For 10 films that contain tungsten, the surface energy, density of states near the Fermi level and mean nearest-neighbour distance were computed with r2SCAN. The program used was the unnamed code. The table summarises the results.

\begin{tabular}{lrrrrr}
\hline
crystal & crystal structure & film & surface energy (J/m²) & DOS within 0.2 eV of the Fermi level (states/eV per atom) & mean nearest-neighbour distance (Å) \\
\hline
TiW2(010) & Cmmm & 13.5 Å & 2.9 & 0.99 & 2.68 \\
ThWB4(010) & Cmmm & 4.8 Å & 2.5 & 0.87 & 2.05 \\
W3Mo2(010) & Fmmm & 6.7 Å & 3.4 & 0.83 & 2.68 \\
NbW8(100) & I4/mmm & 19.0 Å & 4.3 & 0.57 & 2.69 \\
Ti5WC6(100) & C2/m & 19.2 Å & 1.8 & 0.24 & 2.13 \\
WMoN2(11-20) & P3m1 & 8.8 Å & 1.3 & 0.52 & 1.98 \\
TiW(010) & Cmmm & 4.5 Å & 2.7 & 1.82 & 2.61 \\
WMoSi4(100) & Cmmm & 9.1 Å & 2.4 & 0.40 & 2.53 \\
NbW2Mo3(100) & C2/m & 14.2 Å & 3.9 & 0.63 & 2.68 \\
VW3(010) & Cmmm & 4.4 Å & 3.4 & 1.21 & 2.57 \\
\hline
\end{tabular}

The surface energy ranges from 1.3 J/m² for WMoN2(11-20) to 4.3 J/m² for NbW8(100). In most cases, a crystal whose mean nearest-neighbour distance is larger also has a surface energy that is higher. The tendency does not hold for every pair. Compare TiW2(010) and VW3(010): TiW2(010) has the larger mean nearest-neighbour distance (2.68 Å against 2.57 Å), while its surface energy is lower (2.9 J/m² against 3.4 J/m²).